### Computed maximum zone-centre phonon frequency without LO shift, mean nearest-neighbour distance and minimum optical phonon frequency of selected crystals that contain oxygen

This table gives maximum zone-centre phonon frequency without LO shift, mean nearest-neighbour distance and minimum optical phonon frequency for 12 crystals that contain oxygen. None of these values are measured. They come from PBEsol+D3(BJ) calculations carried out in the unnamed plane-wave code. No calculation was needed for the mean atomic mass, since it follows from the formula.

| crystal | max. phonon at Γ, no LO shift (cm⁻¹) | mean atomic mass (u) | mean nearest-neighbour distance (Å) | min. optical phonon at Γ (cm⁻¹) |
|---|---|---|---|---|
| KLaZr2O6 (I-42m) | 797.2 | 45.6 | 2.178 | -97 |
| AlAgO2 (P6_3/mmc) | 800.4 | 41.7 | 1.949 | 47 |
| SO2 (Aea2) | 1278.2 | 21.4 | 1.453 | 61 |
| AlCuO2 (P6_3/mmc) | 853.1 | 30.6 | 1.855 | 72 |
| InGaZnO4 (R3m) | 640.8 | 44.8 | 1.972 | 86 |
| ScZnGaO4 (R3m) | 662.5 | 34.9 | 1.951 | 100 |
| TiO2 (I4_1/amd) | 628.9 | 26.6 | 1.921 | 142 |
| Mg2ZnO3 (P-3m1) | 628.0 | 27.0 | 2.089 | 147 |
| Mg2TiO4 (spinel) | 782.4 | 22.9 | 1.896 | 198 |
| Mg2SiSnO6 (R3) | 706.7 | 29.1 | 1.872 | 199 |
| Mg2SiO4 (spinel) | 824.9 | 20.1 | 1.775 | 204 |
| MgO2 (Pa-3) | 914.1 | 18.8 | 1.674 | 216 |

Crystals with a higher mean atomic mass mostly have a lower minimum optical phonon frequency, though this is a tendency and not a strict rule. Compare Mg2SiSnO6 with SO2. Although Mg2SiSnO6 has the higher mean atomic mass (29.1 u versus 21.4 u), its minimum optical phonon frequency of 199 cm⁻¹ is higher than the 61 cm⁻¹ of SO2. Compare KLaZr2O6 and InGaZnO4. Their mean atomic masses are almost equal, 45.6 u and 44.8 u, while the minimum optical phonon frequency is -97 cm⁻¹ for KLaZr2O6 and 86 cm⁻¹ for InGaZnO4. Some entries in the phonon table are negative. Read these as imaginary frequencies, which tell us that the structure in its present form is not stable.